## Table of defect formation energy, outward shift of the neighbours and maximum shift of a host atom for zinc vacancies

Here are 15 zinc vacancies. The columns show defect formation energy, outward shift of the neighbours and maximum shift of a host atom. These are calculated values. The method is PET-OMat-S+D3(BJ), and the program is UPET.

| crystal | crystal structure | defect | defect formation energy (eV) | mean outward shift of neighbours (Å) | max. shift of a host atom (Å) |
|---|---|---|---|---|---|
| CaZnF4 | I4_1/a | Zn vacancy, cell of 23 atoms | 8.50 | 0.5 | 0.852 |
| Mg3ZnO4 | P-42m | Zn vacancy, −1% biaxial strain in the (001) plane, cell of 31 atoms | 6.27 | 0.2 | 0.218 |
| MgZn4Cd3O8 | Cm | Zn vacancy (site 1 of 3), cell of 31 atoms | 5.60 | 0.2 | 0.297 |
| MgZn2O3 | P6_3mc | Zn vacancy (site 1 of 2), cell of 47 atoms | 5.40 | 0.2 | 0.340 |
| Mg2ZnO3 | P-3m1 | Zn vacancy, +3% biaxial strain in the (0001) plane, cell of 23 atoms | 5.33 | 0.1 | 0.101 |
| Mg3Zn2O5 | R-3m | Zn vacancy, cell of 39 atoms | 4.99 | 0.1 | 0.088 |
| ZnSnN2 | R3m | Zn vacancy, cell of 27 atoms | 4.64 | 0.2 | 0.254 |
| ZnSiN2 | R3m | Zn vacancy, cell of 27 atoms | 3.60 | 0.0 | 0.118 |
| MgZnSe2 | P3m1 | Zn vacancy, cell of 35 atoms | 3.36 | -0.2 | 0.396 |
| Mg3Zn3Se5O | R3 | Zn vacancy (site 1 of 3), cell of 23 atoms | 3.24 | -0.2 | 0.348 |
| ZnSe | zinc blende | Zn vacancy, cell of 31 atoms | 3.14 | -0.2 | 0.180 |
| ZnGeP2 | I-42d | Zn vacancy, cell of 31 atoms | 2.72 | -0.3 | 0.294 |
| ZnS | P6_3mc | Zn vacancy (site 3 of 4), cell of 47 atoms | 2.09 | -0.1 | 0.160 |
| HgZnTe2 | R3m | Zn vacancy, +2.4% biaxial strain in the (0001) plane, cell of 27 atoms | 1.70 | -0.1 | 0.416 |
| ZnTe | P6_3mc | Zn vacancy (site 2 of 2), cell of 31 atoms | 1.17 | -0.2 | 0.295 |

Compare the maximum shift of a host atom with the outward shift of the neighbours. No clear pattern appears.

Defects are treated as neutral. Any atom added or removed is exchanged with its pure element.